Calculations with MACE-MPA-0 in MACE 0.3.16 gave the volume per atom and density of 9 crystals of space group C2 that contain tin shown in the table. The column for mean atomic mass is computed from the formula alone.

```
crystal       volume per atom (Å³)  mean atomic mass (u)  density (g/cm³)
Si11Sn                      21.601                    36             2.74
CuAuSi4Sn4                  20.850                    85             6.75
Ge3Sn3N8                    13.485                    49             6.03
Mg2SiSnN4                   12.571                    31             4.15
HfSn3O8                     25.204                    55             3.64
Si4GeSn2CO16                14.958                    29             3.19
In5Sn                       27.431                   115             6.99
AgAuSn6Bi2                  27.477                   144             8.67
Ti2SnO6                     19.936                    34             2.87
```

The data show a general tendency for volume per atom to increase as mean atomic mass increases. Ge3Sn3N8 departs from the tendency relative to Ti2SnO6: mean atomic mass 49 u against 34 u, volume per atom 13.485 Å³ against 19.936 Å³. Its volume per atom is thus smaller although its mean atomic mass is higher. The largest volume per atom in the table is that of AgAuSn6Bi2 (27.477 Å³), the smallest that of Mg2SiSnN4 (12.571 Å³).